# Calculated maximum atomic spin moments of crystals that contain phosphorus

I've put the maximum atomic spin moments of 8 crystals that contain phosphorus into the table below. The figures come from LDA calculations run in GPAW. I should mention that the crystal structures were relaxed beforehand with rVV10, not with the method used here. Just to be clear, the mean atomic masses are not computed results but are simply derived from the formulae.

| crystal | mean atomic mass (u) | max. spin moment of an atom (μB) |
|---|---|---|
| Fe2P2Se3S3 (Cm) | 50.7 | 3.139 |
| VFeP2S6 (C2) | 36.1 | 2.857 |
| Fe2P2Br3N3 (Cm) | 45.5 | 3.014 |
| TiVP2Te6 (C2) | 92.6 | 1.785 |
| Mn2PCl (P3m1) | 44.1 | 3.514 |
| Mn2PI (P3m1) | 66.9 | 3.503 |
| Mn2PBr (P3m1) | 55.2 | 3.507 |
| Mn2SbPSe6 (R3) | 73.6 | 3.746 |

Comparing maximum atomic spin moment with mean atomic mass across these crystals, I find no recognisable pattern. Mn2SbPSe6 has the largest maximum atomic spin moment in the table, at 3.746 μB, and TiVP2Te6 the smallest, at 1.785 μB.